## Effective electron mass and mean nearest-neighbour distance of crystals of four elements

Listed are 14 crystals of four elements with their effective electron mass and mean nearest-neighbour distance, as calculated with PBE+D3(BJ) in VASP. Mean atomic masses are taken from the formulas, not from the calculations.

| crystal | electron mass (mₑ) | mean atomic mass (u) | mean nearest-neighbour distance (Å) |
|---|---|---|---|
| MgZnBrN (R3m) | 0.155 | 45.90 | 2.286 |
| InBi2SbSe6 (R3m) | 0.197 | 112.84 | 2.834 |
| CdHg3I3Br5 (Pmm2) | 0.228 | 124.53 | 2.706 |
| MgPbSeS (P3m1) | 0.234 | 85.63 | 2.602 |
| RbAlPBr (Cc) | 0.297 | 55.83 | 2.647 |
| As2SeSBr2 (P2_1/m) | 0.333 | 70.11 | 2.520 |
| Bi4Br3ClO4 (I4mm) | 0.406 | 97.92 | 2.608 |
| GeSn3Se4S4 (P3m1) | 0.461 | 72.74 | 2.567 |
| CaMgCd2Cl8 (P2/m) | 0.465 | 47.73 | 2.607 |
| AlB3PN3 (Cm) | 0.590 | 16.55 | 1.548 |
| WMo3Se4S4 (P3m1) | 0.598 | 76.32 | 2.456 |
| CaMgHN (I4_1md) | 0.804 | 19.85 | 2.198 |
| YTaBr2Cl6 (P1) | 2.218 | 64.24 | 2.420 |
| LiYI2F2 (R3m) | 2.792 | 64.61 | 2.462 |

In most cases, the mean nearest-neighbour distance increases as the mean atomic mass does. An exception: the mean atomic mass of WMo3Se4S4 is higher than that of RbAlPBr (76.32 u against 55.83 u), whereas its mean nearest-neighbour distance is smaller (2.456 Å against 2.647 Å). InBi2SbSe6 has the largest mean nearest-neighbour distance in the table, 2.834 Å. The smallest mean nearest-neighbour distance, 1.548 Å, belongs to AlB3PN3.